## Calculated maximum atomic spin moment, degree of spin polarisation near the Fermi level and minimum optical phonon frequency of crystals with the half-Heusler structure

Each row of the table is one of 16 crystals with the half-Heusler structure. The maximum atomic spin moment, degree of spin polarisation near the Fermi level and minimum optical phonon frequency are given for each. The calculations used r2SCAN and were run in VASP.

```
crystal  max. spin moment of an atom (μB)  degree of spin polarisation (%)  min. optical phonon at Γ (cm⁻¹)
MnPtSi                              3.767                              3.2                            233.6
MnHgSi                              4.326                              5.7                            161.1
MnPtSn                              4.079                             22.8                            158.1
MnAuSn                              4.219                             23.9                            145.7
MnPdSb                              4.190                             35.5                            160.0
NiMoSi                              1.401                             35.9                            254.4
MnGaPt                              4.065                             40.4                            157.5
MnAgSi                              4.164                             41.8                            182.4
MnPtSb                              4.117                             42.0                            162.4
MnAuSi                              4.093                             47.1                            197.9
MnPtAs                              4.062                             51.5                            156.8
MnNiSb                              3.948                             56.1                            181.1
MnPtP                               3.976                             77.1                            199.7
CoMoSi                              0.494                             85.6                            263.4
PdMoSi                              1.736                             91.7                            197.5
VNiSi                               0.954                             96.1                            273.6
```

The maximum atomic spin moment and the minimum optical phonon frequency tend to move in opposite directions in this table. A crystal with a larger maximum atomic spin moment will most often have a lower minimum optical phonon frequency. A few may break the pattern. Not every pair follows the trend. For MnAgSi the maximum atomic spin moment is 4.164 μB and the minimum optical phonon frequency is 182.4 cm⁻¹. For MnPtAs they are 4.062 μB and 156.8 cm⁻¹. So MnAgSi has the larger maximum atomic spin moment, but its minimum optical phonon frequency is higher. Look at the 12 crystals that contain manganese. On average their minimum optical phonon frequency is 174.7 cm⁻¹. For all the others it is 247.2 cm⁻¹.